## Crystals that contain rhodium: mean nearest-neighbour distance, bulk modulus and shear modulus

Below are mean nearest-neighbour distance, bulk modulus and shear modulus of 11 crystals that contain rhodium, calculated with SevenNet-l3i5 using SevenNet. Mean atomic masses come straight from the formulas, not from the calculations.

| crystal | structure | mean nearest-neighbour distance (Å) | bulk modulus (GPa) | shear modulus (GPa) | mean atomic mass (u) |
|---|---|---|---|---|---|
| Al12Ni2Rh6IrRu3 | Fmm2 | 2.5667 | 201.3 | 61.83 | 64.8 |
| Al2Co3Rh3 | P-6m2 | 2.5970 | 187.3 | 50.73 | 67.4 |
| Co5Rh | C2/m | 2.4543 | 207.4 | 82.39 | 66.3 |
| Rh2Ru3 | C2/m | 2.6541 | 277.1 | 72.36 | 101.8 |
| Fe3Rh3Si2Ge | P-6 | 2.4613 | 153.3 | 40.07 | 67.2 |
| NbNi2Rh | P4/mmm | 2.6697 | 229.0 | 60.41 | 78.3 |
| Al4CoRhIr2 | P4/mmm | 2.5506 | 200.1 | 66.21 | 81.8 |
| Cs4PtRhF12 | P-3m1 | 2.2413 | 17.3 | 6.62 | 58.8 |
| ZnCdRh4O8 | F-43m | 2.0800 | 163.2 | 29.23 | 51.2 |
| YNiRh4 | Cmmm | 2.6271 | 181.3 | 62.15 | 93.2 |
| AlCu2Rh | P4/mmm | 2.5538 | 156.5 | 45.82 | 64.2 |

Of all entries, Co5Rh has the highest shear modulus (82.39 GPa) and Cs4PtRhF12 the lowest (6.62 GPa). Crystals with a higher bulk modulus mostly have a higher shear modulus as well. The trend does not hold for NbNi2Rh and Al4CoRhIr2. Although the bulk modulus of NbNi2Rh is higher (229.0 GPa versus 200.1 GPa), its shear modulus is lower (60.41 GPa versus 66.21 GPa).